## Crystals that contain antimony and their elastic constant C33, elastic constant C12, volume per atom and Young's modulus

Listed here are 15 crystals that contain antimony with their elastic constant C33, elastic constant C12, volume per atom and Young's modulus, each obtained from a PET-MAD-S 1.6 calculation in UPET.

| crystal | structure | C33 (GPa) | C12 (GPa) | volume per atom (Å³) | Young's modulus (GPa) |
|---|---|---|---|---|---|
| LiTa2SbN4 | I-4m2 | 430.45 | 154.3 | 10.9 | 245.67 |
| Pt2Bi3Sb | R-3 | 145.45 | 68.8 | 25.1 | 101.10 |
| InAu2Sb | P-6m2 | 140.52 | 79.7 | 22.6 | 67.89 |
| Al5Sb2P3 | R3m | 137.71 | 40.6 | 23.9 | 90.25 |
| AlGa2InSb4 | P3m1 | 100.43 | 31.4 | 30.5 | 66.38 |
| Al5In3Sb8 | P3m1 | 97.60 | 34.1 | 31.5 | 62.96 |
| Ga6InSb7 | R3m | 95.71 | 28.4 | 29.8 | 67.29 |
| GaInSb2 | P3m1 | 95.42 | 29.9 | 32.0 | 62.35 |
| Al3GaInSb5 | R3m | 94.89 | 31.3 | 30.5 | 64.14 |
| SrHfBiSb | R3m | 83.29 | 22.9 | 31.0 | 79.43 |
| Ga2InSb2P | I-4m2 | 80.30 | 22.9 | 27.7 | 71.57 |
| Cu2AgSbSe4 | I-42m | 70.79 | 54.6 | 24.2 | 42.63 |
| NaSbN2 | I-42d | 66.63 | 30.5 | 15.6 | 87.46 |
| Tl3SbTe3 | R3m | 31.17 | 12.3 | 37.2 | 13.80 |
| Cs2AuSbBr6 | P4/mmm | 22.12 | 18.8 | 36.3 | 24.03 |

Looking across the table, volume per atom tends to fall as Young's modulus rises, although the trend is not strict. Against this trend, SrHfBiSb has a higher Young's modulus than Cu2AgSbSe4 (79.43 GPa and 42.63 GPa), but its volume per atom of 31.0 Å³ is larger than the 24.2 Å³ of Cu2AgSbSe4. For Young's modulus, the range runs from 13.80 GPa for Tl3SbTe3 up to 245.67 GPa for LiTa2SbN4.